### Crystals that contain platinum: Young's modulus, elastic constant C12 and elastic constant C44

For 10 crystals that contain platinum, the Young's modulus, elastic constant C12 and elastic constant C44 were computed at the PET-OMat-S level with UPET 0.3.1. The table gives the results. The mean atomic mass is not a result of the calculations. It follows directly from the formula.

| crystal | structure | Young's modulus (GPa) | C12 (GPa) | C44 (GPa) | mean atomic mass (u) |
|---|---|---|---|---|---|
| Rb4CrPtF12 | R-3m | 16.8 | 12 | 6.0 | 45 |
| CuPtSn2 | P-3m1 | 64.1 | 93 | 38.0 | 124 |
| Zn3PtTeSe3 | P4/mmm | 84.1 | 47 | 24.6 | 94 |
| TiCoPt3Si10 | R3m | 106.9 | 105 | 28.9 | 65 |
| CoNi2Cu4Pt | P4mm | 115.0 | 174 | 119.3 | 78 |
| Ni3Pt3Si2Ge | P-6 | 149.3 | 161 | 78.3 | 99 |
| Cu5Pt2 | R-3m | 171.2 | 122 | 49.9 | 101 |
| Mn2Fe2Ni5Pt | P4mm | 177.2 | 69 | 101.0 | 71 |
| Mn6PtOsN2 | P4/mmm | 195.6 | 42 | 75.2 | 74 |
| CoNi9Pt2 | P4/mmm | 235.6 | 164 | 121.4 | 81 |

In most pairs of crystals, the one with the higher elastic constant C44 also has the higher elastic constant C12. Mn2Fe2Ni5Pt and Cu5Pt2 go against this tendency. Mn2Fe2Ni5Pt has the higher elastic constant C44 (101.0 GPa against 49.9 GPa), yet its elastic constant C12, 69 GPa, is lower than that of Cu5Pt2, 122 GPa. CoNi2Cu4Pt reaches the highest elastic constant C12 in the table (174 GPa), while Rb4CrPtF12 has the lowest (12 GPa).